The table below lists the density of states near the Fermi level, work function and mean nearest-neighbour distance of 11 films that contain sulfur, all calculated with PBEsol in VASP.

```
crystal           crystal structure                     film  DOS within 0.2 eV of the Fermi level (states/eV per atom)  work function (eV)  mean nearest-neighbour distance (Å)
TlNi2S2(101)                 I4/mmm                   10.7 Å                                                      0.902                4.88                                2.322
NiS(001)                  rock salt                    4.7 Å                                                      0.974                5.13                                2.163
ScS(110)                  rock salt                   14.6 Å                                                      0.568                3.13                                2.538
TaHgS2(11-20)                  R-3m                    8.3 Å                                                      0.234                4.72                                2.487
Pt2Te2SeS(11-20)               P3m1                    3.9 Å                                                      0.472                4.40                                2.434
LaSc2S3(110)                      –  11 Å, La at the surface                                                      0.571                2.19                                2.557
TaTe3S(110)                       –    9 Å, S at the surface                                                      0.468                4.29                                2.625
Ti2S2O(11-20)                 P-6m2                    8.4 Å                                                      0.367                4.48                                2.156
MnS(001)                  rock salt                    7.4 Å                                                      0.431                4.36                                2.473
Ni3S2(0001)                     R32                    7.0 Å                                                      1.090                5.34                                2.187
MgCuS2(100)                    C2/m                    6.7 Å                                                      0.519                5.30                                2.354
```

Broadly speaking, the crystals with a larger work function are those with a smaller mean nearest-neighbour distance, though the link is a tendency rather than a rule. A case that runs against it is MgCuS2(100), whose work function of 5.30 eV exceeds the 4.48 eV of Ti2S2O(11-20), while its mean nearest-neighbour distance of 2.354 Å is larger than the value for Ti2S2O(11-20), 2.156 Å. Among the crystals, 3 contain nickel. Their mean work function is 5.12 eV, against 4.11 eV for the others.